**Computed mean nearest-neighbour distance and band gap for crystals of space group I-4**

Here I report calculated mean nearest-neighbour distance and band gap for 16 crystals of space group I-4. All values come from PBEsol calculations carried out in GPAW 26.7.0.

| crystal | mean nearest-neighbour distance (Å) | band gap (eV) |
|---|---|---|
| GaAg2BSe4 | 2.251 | 0.8 |
| CuAgHgSnS4 | 2.359 | 0.0 |
| InCuSn2P4 | 2.372 | 0.2 |
| AlSbO4 | 1.781 | 3.2 |
| AlGaIn2As4 | 2.505 | 0.4 |
| MgAg2GeTe4 | 2.670 | 0.2 |
| Be2SiGeAs4 | 2.284 | 0.5 |
| TlAgSn2P4 | 2.490 | 0.0 |
| GeCO4 | 1.458 | 4.4 |
| Ca2TiGeN4 | 2.018 | 2.8 |
| Na2SbPN4 | 1.893 | 2.4 |
| YAlAg2H8 | 1.800 | 0.4 |
| AlGa4Bi5 | 2.740 | 0.0 |
| Si2GeSnP4 | 2.353 | 0.0 |
| AlGa4As5 | 2.462 | 0.7 |
| AlGa4Sb5 | 2.649 | 0.4 |

Along the series AlGa4As5 0.7 eV, AlGa4Sb5 0.4 eV, AlGa4Bi5 0.0 eV, the band gap falls at every step. Crystals with a larger band gap tend to have a smaller mean nearest-neighbour distance. Compare AlGa4Sb5 and Si2GeSnP4. The band gap of AlGa4Sb5 is larger (0.4 eV against 0.0 eV), but its mean nearest-neighbour distance is larger (2.649 Å against 2.353 Å), contrary to the tendency. The 4 crystals that contain tin have a mean band gap of 0.1 eV, against 1.4 eV for the rest.